For this part of the report, 13 crystals that contain germanium were calculated with B3LYP in VASP, and their minimum direct gaps are given in the table. All crystals had first been relaxed with r2SCAN, and these structures were then used for the calculations. The mean atomic mass in the table was not a result of the calculations but followed directly from the formula of each crystal.

| crystal | structure | mean atomic mass (u) | minimum direct gap (eV) |
|---|---|---|---|
| SiGe5N8 | Pm | 36 | 4.5 |
| Ge8Se5S3 | C2/m | 67 | 0.3 |
| Sc2HfGeO7 | Cm | 41 | 6.7 |
| Si2GeO6 | C2/c | 25 | 6.1 |
| LuGe3H3O6 | R3m | 38 | 3.9 |
| Zr2TiGeO8 | Cm | 36 | 5.4 |
| Zn2SiGeN4 | Pc | 36 | 4.7 |
| Si2GeO6 | C2 | 25 | 7.2 |
| Zn2SiGeP4 | Pc | 44 | 2.7 |
| Si3GeO8 | Pmmm | 24 | 6.4 |
| GeSn2N4 | P2_1/m | 52 | 2.2 |
| Zr3Ge3N8 | C2 | 43 | 3.1 |
| GeO2 | P6_222 | 35 | 5.5 |

Crystals with a higher mean atomic mass tended to have a smaller minimum direct gap. The trend was broken by Sc2HfGeO7 and SiGe5N8: although the mean atomic mass of Sc2HfGeO7 (41 u) was higher than that of SiGe5N8 (36 u), its minimum direct gap (6.7 eV) was larger than that of SiGe5N8 (4.5 eV).